### Point defects in crystals that contain sulfur: substitution energy and distance to the site's neighbours

This page collects calculated values of substitution energy and distance to the site's neighbours for 20 point defects in crystals that contain sulfur. All calculations were carried out in MACE with MACE-MPA-0.

```
crystal	crystal structure	defect	substitution energy (eV)	mean distance to neighbours (Å)
Pb6Te2Se3S	P3m1	Li-doped, cell of 36 atoms	-0.622	3.08
HfSn3S8	R-3m	Bi-doped, cell of 24 atoms	0.889	2.77
MgTiBi2S6	R3	Cd-doped, cell of 30 atoms	0.151	2.76
Cu2HgSnS4	I-42m	Pb-doped, cell of 32 atoms	0.882	2.62
MnCd2S3	P3m1	Se-doped, cell of 24 atoms	0.171	2.62
Nb2W2MoS10	–	As-doped, sheet, cell of 30 atoms	1.585	2.61
Zn3Se2S	P3m1	Cl-doped, cell of 24 atoms	0.181	2.61
AlGaCdS4	P2	Hg-doped, cell of 28 atoms	1.096	2.60
Co3Sn2S2	R-3m	Ge-doped, cell of 28 atoms	0.422	2.57
Sn4Se3S5	R3m	Nb-doped, cell of 24 atoms	-1.303	2.57
Zn2Cd2HgS5	R3m	Ag-doped, cell of 40 atoms	1.525	2.56
Pd2Te2SeS	Pm	P-doped, cell of 24 atoms	0.595	2.47
ZnCdSeS	P3m1	Ga-doped, cell of 32 atoms	0.082	2.43
ZnAg2SiS4	Pc	O-doped, cell of 32 atoms	-1.799	2.43
CuIrGeS4	Imma	Al-doped, cell of 28 atoms	-1.792	2.42
Ba2CuHgS4	P4/mmm	P-doped, cell of 32 atoms	1.935	2.34
Zn4SeS3	R3m	Cu-doped, cell of 32 atoms	1.268	2.34
Bi2SO2	I4/mmm	N-doped, cell of 25 atoms	4.032	2.26
TlNi2S2	I4/mmm	Fe-doped, cell of 25 atoms	-0.348	2.21
ZnAlGaS4	I-4	B-doped, cell of 35 atoms	2.134	1.98
```

Among the crystals listed, N-doped Bi2SO2 has the highest substitution energy, at 4.032 eV, while O-doped ZnAg2SiS4 has the lowest, at -1.799 eV. Within this table, knowing the substitution energy of a crystal gives little indication of its distance to the site's neighbours.